**Point defects in crystals that contain phosphorus: defect formation energy and outward shift of the neighbours**

In GPAW, with PBE, the defect formation energy and outward shift of the neighbours were calculated for 9 point defects in crystals that contain phosphorus, and the table reports the results.

```
crystal,crystal structure,defect,defect formation energy (eV),mean outward shift of neighbours (Å)
GeP,–,"Ge-on-P antisite (site 3 of 3), sheet, cell of 36 atoms",1.299,-0.05
TiWPC,P-6m2,"C vacancy, cell of 31 atoms",1.030,0.02
Ta2Nb4AsP5,Cm,"Nb-on-Ta antisite (site 2 of 2), cell of 36 atoms",-0.173,0.00
AlGa3P4,P3m1,"Al-on-Ga antisite (site 3 of 3), cell of 32 atoms",-0.454,-0.01
ZnGeP2,I-42d,"Zn-on-P antisite, cell of 32 atoms",1.833,0.13
Al4AsP3,Cm,"As-on-Al antisite (site 1 of 4), cell of 48 atoms",2.480,0.14
K4ZnP2,R-3m,"P vacancy, cell of 27 atoms",2.567,-0.36
AlP,zinc blende,"Al vacancy, cell of 53 atoms",3.664,0.00
Sc2PBr3,P4/mmm,"Br vacancy (4-fold site), cell of 23 atoms",3.607,0.00
```

The outward shift of the neighbours ranges from −0.36 Å for the P vacancy in K4ZnP2 to 0.14 Å for the As-on-Al antisite in Al4AsP3. In this table, the outward shift of the neighbours and the defect formation energy show no clear relation. Defect energies here refer to neutral defects, with atoms exchanged with the pure elements.